For 8 crystals of space group I4_1/amd, we calculated the mean nearest-neighbour distance and formation energy with PBEsol, using VASP 6.6.1. The results are collected in the table.

```
crystal   mean nearest-neighbour distance (Å)  formation energy (eV/atom)
Sn2P                                    2.755                      −0.005
Mg2AgSn2                                2.812                      −0.118
TiRu2                                   2.615                      −0.259
TaVC2                                   2.120                      −0.548
Pt4SiGe                                 2.482                      −0.570
CaCrS4                                  2.193                      −0.813
MgFe2O4                                 1.982                      −1.656
NaLaO2                                  2.417                      −2.747
```

Crystals with a higher formation energy tend to have a larger mean nearest-neighbour distance as well. TaVC2 and NaLaO2 go against this tendency. The formation energy is −0.548 eV/atom for TaVC2 and −2.747 eV/atom for NaLaO2, so it is higher for TaVC2, but the mean nearest-neighbour distance of TaVC2 is smaller: 2.120 Å compared with 2.417 Å.